The table below lists the shear modulus and bulk modulus of 9 crystals of space group P4/mmm, which I calculated with PET-OMAD-S in UPET.

```
crystal  shear modulus (GPa)  bulk modulus (GPa)
SrAuO2                 44.95              102.32
CaLaSn6                18.75               53.81
ZrTi                   18.78               88.85
CoNiSi4                79.17              171.96
NbVC2                 155.59              278.25
Li2InAs                16.84               40.74
Ca2SeS                 36.16               53.88
Li6MgZn                 8.13               20.81
ScHfN2                176.45              226.00
```

NbVC2 has the highest bulk modulus in the table, 278.25 GPa, and Li6MgZn has the lowest bulk modulus, 20.81 GPa. Sorting by shear modulus roughly sorts by bulk modulus too, since higher shear moduli tend to come with higher bulk moduli. I note Ca2SeS against ZrTi as an exception: the shear modulus is 36.16 GPa vs. 18.78 GPa, so the shear modulus of Ca2SeS is higher, while its bulk modulus, 53.88 GPa, is lower than the 88.85 GPa I get for ZrTi.